## Maximum atomic spin moment, outward shift of the neighbours and maximum shift of a host atom for a set of point defects in crystals that contain indium

This table contains 15 point defects in crystals that contain indium. Their maximum atomic spin moment, outward shift of the neighbours and maximum shift of a host atom were computed with PBE in VASP.

```
crystal	crystal structure	defect	max. spin moment of an atom (μB)	mean outward shift of neighbours (Å)	max. shift of a host atom (Å)
AlInSbAs	R3m	Al-on-Sb antisite, cell of 28 atoms	0.0	-0.10	0.18
GaInAg2S4	I-4	Ag vacancy (site 2 of 2), cell of 31 atoms	0.0	-0.12	0.13
AlGa3In2Sb6	P3m1	Ga vacancy (site 2 of 3), cell of 35 atoms	0.1	-0.33	0.72
In3AsP2	I-4m2	In vacancy (next to 4 P), cell of 29 atoms	0.1	-0.17	0.17
Ga2In3As4P	R3m	In vacancy (next to 3 As and 1 P), cell of 29 atoms	0.1	-0.35	0.41
ZnIn4CdO8	F-43m	Zn-on-In antisite, cell of 28 atoms	0.1	-0.05	0.09
Al3Ga2InN6	Cm	N vacancy (next to 3 Al and 1 Ga), cell of 35 atoms	0.2	0.03	0.10
GaInSbAs	R3m	In vacancy, cell of 27 atoms	0.2	-0.23	0.29
ScInCdO4	Imma	Cd vacancy, cell of 27 atoms	0.4	0.13	0.16
GaIn3O6	R3	In vacancy (site 1 of 3), cell of 39 atoms	0.4	0.16	0.21
Al3InN4	P-43m	Al vacancy, cell of 31 atoms	0.4	0.33	0.34
AlGaIn2O6	R3	In vacancy (site 1 of 2), cell of 39 atoms	0.4	0.14	0.33
AlGaIn2N4	Pm	Ga vacancy, cell of 31 atoms	0.4	0.35	0.42
GaInN2	P3m1	In vacancy (site 2 of 3), cell of 35 atoms	0.5	0.12	0.24
AlIn5N6	P3m1	In vacancy (site 2 of 5), cell of 35 atoms	0.5	0.21	0.27
```

Values of outward shift of the neighbours extend from −0.35 Å, calculated for the In vacancy in Ga2In3As4P, up to 0.35 Å, calculated for the Ga vacancy in AlGaIn2N4. As a rule, crystals whose maximum atomic spin moment is larger also have a larger outward shift of the neighbours.

One departure is seen for the In vacancy in GaInN2, whose maximum atomic spin moment of 0.5 μB is larger than the 0.4 μB of the Al vacancy in Al3InN4, while its outward shift of the neighbours of 0.12 Å is smaller than the 0.33 Å of the Al vacancy in Al3InN4. Crystals that contain arsenic, 4 in number, average −0.21 Å in outward shift of the neighbours, while the remaining crystals average 0.09 Å.